### Results for crystals of space group P6_3/mmc that contain silicon: volume per atom, formation energy and density

For 9 crystals of space group P6_3/mmc that contain silicon, the table gives the volume per atom, formation energy and density. These are calculated values, obtained with PET-OMat-S in UPET. The column with the mean atomic mass needs no calculation, since it follows from the formula.

| crystal | volume per atom (Å³) | mean atomic mass (u) | formation energy (eV/atom) | density (g/cm³) |
|---|---|---|---|---|
| ZrBeSi | 14.63 | 42.77 | -0.752 | 4.9 |
| Fe2Si | 11.27 | 46.59 | -0.268 | 6.9 |
| MnCoSi | 11.33 | 47.32 | -0.431 | 6.9 |
| Co2Si | 10.70 | 48.65 | -0.370 | 7.6 |
| PdSi2 | 15.44 | 54.20 | 0.128 | 5.8 |
| Nb4SiC3 | 12.77 | 54.47 | -0.549 | 7.1 |
| SrZnSi | 24.26 | 60.36 | -0.435 | 4.1 |
| SiSb | 26.96 | 74.92 | 0.336 | 4.6 |
| Ru2Si | 13.41 | 76.74 | -0.161 | 9.5 |

The volume per atom is largest for SiSb, with 26.96 Å³, and smallest for Co2Si, with 10.70 Å³. The density and the volume per atom tend to move in opposite directions, so a higher density usually comes with a smaller volume per atom. The trend does not hold for Ru2Si and Fe2Si. With 9.5 g/cm³ against 6.9 g/cm³, Ru2Si has the higher density, and still its volume per atom, at 13.41 Å³, is larger than that of Fe2Si, at 11.27 Å³. For Ru2Si the volume per atom is larger than for Fe2Si, but the mean atomic mass is larger too, 76.74 u against 46.59 u. The heavier atoms are what make Ru2Si the denser crystal.